## Maximum atomic spin moment, work function and mean nearest-neighbour distance of films with (100) faces

The following 15 films with (100) faces are listed with their maximum atomic spin moment, work function and mean nearest-neighbour distance, as calculated in VASP with PBEsol.

| crystal | crystal structure | film | max. spin moment of an atom (μB) | work function (eV) | mean nearest-neighbour distance (Å) |
|---|---|---|---|---|---|
| Mo3Si3Se2O10(100) | – | 10 Å, Se at the surface | 0.20 | 4.835 | 1.87 |
| TiNbO4(100) | I-4m2 | 7.8 Å | 0.00 | 3.856 | 1.88 |
| MgFeF4(100) | Cmmm | 13.4 Å | 3.69 | 5.521 | 1.98 |
| Co4Ni(100) | C2/m | 3.5 Å | 1.79 | 4.641 | 2.34 |
| Fe3Co(100) | Pmma | 4.0 Å | 2.70 | 4.828 | 2.35 |
| Fe2Co(100) | Fmmm | 7.0 Å | 2.90 | 4.042 | 2.36 |
| Fe2As(100) | P4/nmm | 8.9 Å | 2.55 | 4.658 | 2.38 |
| FeNi(100) | Pmmn | 5.0 Å | 2.95 | 4.322 | 2.38 |
| Co3Cu(100) | I4/mmm | 5.2 Å | 1.79 | 4.843 | 2.43 |
| Co3Pd2Ir(100) | – | 8 Å, Ir at the surface | 1.97 | 4.761 | 2.43 |
| GdFe2Ge2(100) | I4/mmm | 4.0 Å | 6.63 | 4.215 | 2.43 |
| Ti4CuSi3(100) | – | 13 Å, Cu at the surface | 0.47 | 3.117 | 2.43 |
| CaMnFeAs2(100) | I-4m2 | 3.8 Å | 3.01 | 4.341 | 2.44 |
| V2Mo3Si10(100) | – | 8 Å, V at the surface | 1.06 | 4.698 | 2.54 |
| Co2NiPt3(100) | C2/m | 19.6 Å | 1.96 | 5.487 | 2.57 |

The maximum atomic spin moment of GdFe2Ge2(100), 6.63 μB, is the largest in the table. That of TiNbO4(100), 0.00 μB, is the smallest. For these crystals, mean nearest-neighbour distance and maximum atomic spin moment are not related in any evident way. Although GdFe2Ge2(100) and CaMnFeAs2(100) are nearly equal in mean nearest-neighbour distance, at 2.43 Å and 2.44 Å, their maximum atomic spin moment differs clearly, at 6.63 μB and 3.01 μB.